## Table of electron affinity and minimum direct gap for single layers

This table covers 6 single layers. For each crystal it gives the electron affinity and minimum direct gap. The values come from calculations with rVV10, run in VASP 6.6.1. Before these calculations, the structures were relaxed with another method. That method was PBEsol.

```
crystal  electron affinity (eV)  minimum direct gap (eV)
As4Se5S                    4.62                    1.131
PtSnSe4                    4.72                    1.246
Bi4Se5S                    5.15                    1.248
PtO2                       5.25                    2.216
SnO2                       5.83                    3.281
In4Se5S                    5.84                    0.403
```

The minimum direct gap ranges from 0.403 eV for In4Se5S to 3.281 eV for SnO2. No clear link between the minimum direct gap and the electron affinity appears in this table. Of the crystals in the table, 3 contain sulfur. For these, the minimum direct gap averages 0.927 eV. For the rest, it averages 2.248 eV.